For 12 point defects in crystals that contain molybdenum, change in volume per atom and distance to the site's neighbours were calculated with MACE-MPA-0 in MACE 0.3.16, and the table gives the results.

| crystal | crystal structure | defect | change in volume (%) | mean distance to neighbours (Å) |
|---|---|---|---|---|
| Na2MoO4 | spinel | Nb-doped, cell of 56 atoms | 0.7 | 1.8830 |
| W3MoO12 | P4mm | Nb-doped, cell of 32 atoms | 1.0 | 1.9452 |
| VMoN2 | P-6m2 | Sb-doped, cell of 32 atoms | 1.9 | 2.2894 |
| CoMoSi | half-Heusler | 25% Ru | 3.7 | 2.5083 |
| MoSi2 | I4/mmm | Cr-doped, cell of 27 atoms | -1.0 | 2.5908 |
| WMoN2 | P-6m2 | 16.7% Sn | 4.2 | 2.6386 |
| IrMo3 | Pm-3n | Ni-doped, cell of 32 atoms | -0.5 | 2.7288 |
| NbMoAs2 | P-3m1 | Sn-doped, cell of 32 atoms | 1.2 | 2.7292 |
| WMo | CsCl type | 25% Pb | 6.6 | 2.7994 |
| Nb3Al2Mo3 | Pmm2 | 25% Ge | -0.3 | 2.8530 |
| Mo3Sb7 | Im-3m | 7.14% Sn | 0.0 | 2.9386 |
| TiTa3Mo4 | Cmm2 | 6.25% Hf | 1.1 | 2.9938 |

Across these crystals, change in volume per atom and distance to the site's neighbours appear unrelated. Of all entries, TiTa3Mo4 with 6.25% Hf has the largest distance to the site's neighbours (2.9938 Å) and Nb-doped Na2MoO4 the smallest (1.8830 Å).